PBE calculations in CP2K 2026.2 gave the mean nearest-neighbour distance, formation energy and density listed here for 13 crystals that contain hafnium. Not all of these crystals need be makeable: such calculations do not show this, and some exist only on paper.

```
crystal     structure  mean nearest-neighbour distance (Å)  formation energy (eV/atom)  density (g/cm³)
ZrHfO4           P2_1                               2.0792                       −3.53            7.867
HfNbO4          P-4m2                               2.0481                       −2.93            8.503
HfTi2SnO8          P2                               1.9657                       −2.73            5.518
ZrHfPb2O6         R3m                               2.1348                       −2.55            8.745
SrHfSnPbO6     P4/mmm                               2.2365                       −2.33            8.045
ZrHf2NbN4        P2/m                               2.2398                       −1.67           10.674
ZrHf2N2          P2/m                               2.2663                       −1.58           11.226
HfTiS4         P2_1/m                               2.4865                       −1.41            5.215
Hf2SiN4           R3m                               1.8770                       −1.37            8.987
Hf5P3CN            Cm                               2.3235                       −1.23           10.653
HfTiSiGe         Pmm2                               2.6414                       −0.45            7.960
HfGa2Co2       I4/mmm                               2.4492                       −0.26            9.782
HfNi2MoSi8       P2/m                               2.3813                       −0.22            5.640
```

The largest mean nearest-neighbour distance belongs to HfTiSiGe (2.6414 Å), the smallest to Hf2SiN4 (1.8770 Å). In most pairs of crystals, the one with the higher formation energy also has the larger mean nearest-neighbour distance. The trend fails for Hf2SiN4 against ZrHfPb2O6. With the higher formation energy (−1.37 eV/atom against −2.55 eV/atom), Hf2SiN4 has the smaller mean nearest-neighbour distance (1.8770 Å against 2.1348 Å).